## Calculated maximum shift of a host atom and outward shift of the neighbours of oxygen vacancies

The table below lists the maximum shift of a host atom and outward shift of the neighbours of 11 oxygen vacancies, as calculated with PBEsol in the unnamed plane-wave code.

\begin{tabular}{lrrrr}
\hline
crystal & crystal structure & defect & max. shift of a host atom (Å) & mean outward shift of neighbours (Å) \\
\hline
Lu2O3 & Ia-3 & O vacancy, cell of 39 atoms & 0.1 & 0.035 \\
Ca3GeO & Imma & O vacancy, cell of 29 atoms & 0.1 & 0.053 \\
WO3 & ReO3 type & O vacancy, cell of 31 atoms & 0.1 & 0.104 \\
LiTiO2 & R-3m & O vacancy, cell of 27 atoms & 0.1 & 0.046 \\
ZrHf2TiO8 & Pm & O vacancy (next to 1 Hf and 2 Zr), cell of 23 atoms & 0.1 & -0.005 \\
Ba2LaNbO6 & I4/m & O vacancy (6-fold site), cell of 39 atoms & 0.2 & 0.085 \\
Sr2ZrRuO6 & I4/m & O vacancy (4-fold site), cell of 29 atoms & 0.2 & 0.013 \\
LiRuBi2O6 & P2\_1/c & O vacancy (4-fold site), cell of 39 atoms & 0.3 & 0.039 \\
Ba2In2O5 & Ima2 & O vacancy (site 1 of 3), cell of 35 atoms & 0.4 & -0.336 \\
Na6WSnO8 & P2 & O vacancy (site 4 of 4), cell of 31 atoms & 0.4 & 0.085 \\
LaScFeBiO6 & R3 & O vacancy (4-fold site), cell of 29 atoms & 1.3 & 0.037 \\
\hline
\end{tabular}

The outward shift of the neighbours ranges from −0.336 Å for the O vacancy in Ba2In2O5 to 0.104 Å for the O vacancy in WO3. For the crystals listed here, the outward shift of the neighbours cannot be predicted from the maximum shift of a host atom in any clear way.